# Crystals that contain molybdenum, band gaps

Computed with PBE0@PBE (GPAW): band gaps for 14 crystals that contain molybdenum. All structures had been relaxed with PBE+D3(BJ) before these runs. The mean atomic mass column is taken from the formula, not calculated.

```
crystal	structure	mean atomic mass (u)	band gap (eV)
ZrMo2O8	P-3m1	37.37	5.630
WMoO4	Cm	57.30	2.217
WMo2S6	Cm	63.12	2.002
WMo2S6	P3m1	63.12	1.971
WMoS4	P-6m2	68.01	1.938
WMoSe4	Cm	99.28	1.921
MoS2	P6_3/mmc	53.36	1.898
WMoSeS3	P3m1	75.82	1.863
WMoSe2S2	Pm	83.64	1.853
W2Mo2TeSe7	Pm	103.33	1.808
MoSeS	P6_3mc	68.99	1.791
WMoTe4	Cm	131.70	1.671
Mo4Se5S3	P3m1	72.90	1.572
Mo2TeSeS2	P3m1	77.10	1.523
```

Crystals with a larger band gap mostly have a lower mean atomic mass. Compare WMoSe4 and MoSeS: the band gap of WMoSe4 is larger (1.921 eV against 1.791 eV), while its mean atomic mass is higher (99.28 u against 68.99 u). WMoSe2S2 is likewise an exception. Compared with Mo4Se5S3, it has the larger band gap (1.853 eV against 1.572 eV), while its mean atomic mass (83.64 u) is higher than that of Mo4Se5S3 (72.90 u). The band gap ranges from 1.523 eV for Mo2TeSeS2 to 5.630 eV for ZrMo2O8. With almost equal band gap (1.921 eV and 1.898 eV), WMoSe4 and MoS2 still differ clearly in mean atomic mass (99.28 u and 53.36 u).